I calculated the density of states near the Fermi level, mean nearest-neighbour distance and lattice parameter c of 10 crystals of the CdI2 type with HSE06, using the unnamed plane-wave code, and put the results in the table below. The mean atomic mass isn't a calculated result. It follows directly from the formula.

| crystal | DOS within 0.2 eV of the Fermi level (states/eV per atom) | mean atomic mass (u) | mean nearest-neighbour distance (Å) | c (Å) |
|---|---|---|---|---|
| NiTe2 | 0.394 | 104.6 | 2.567 | 5.33 |
| AsTe2 | 0.594 | 110.0 | 2.910 | 5.45 |
| Ta2C | 0.205 | 124.6 | 2.183 | 4.94 |
| Ti2C | 0.425 | 35.9 | 2.099 | 4.90 |
| CoTe2 | 0.334 | 104.7 | 2.530 | 5.55 |
| Cu2Ru | 0.501 | 76.1 | 2.580 | 6.49 |
| BaGe2 | 0.075 | 94.2 | 2.845 | 5.38 |
| Zr2C | 0.415 | 64.8 | 2.289 | 5.45 |
| Hf2C | 0.493 | 123.0 | 2.272 | 5.32 |
| Hf2N | 0.536 | 123.7 | 2.259 | 5.18 |

- Crystals with a larger lattice parameter c mostly have a larger mean nearest-neighbour distance as well, though not in every case.
- I'd point to CoTe2 and BaGe2 as one exception. The lattice parameter c is 5.55 Å for CoTe2 and 5.38 Å for BaGe2, while the mean nearest-neighbour distance is 2.530 Å for CoTe2 and 2.845 Å for BaGe2, so the mean nearest-neighbour distance of CoTe2 is smaller despite its larger lattice parameter c.
- With a lattice parameter c of 5.38 Å for BaGe2 and 5.32 Å for Hf2C, the two are close, yet the mean nearest-neighbour distance comes out at 2.845 Å and 2.272 Å.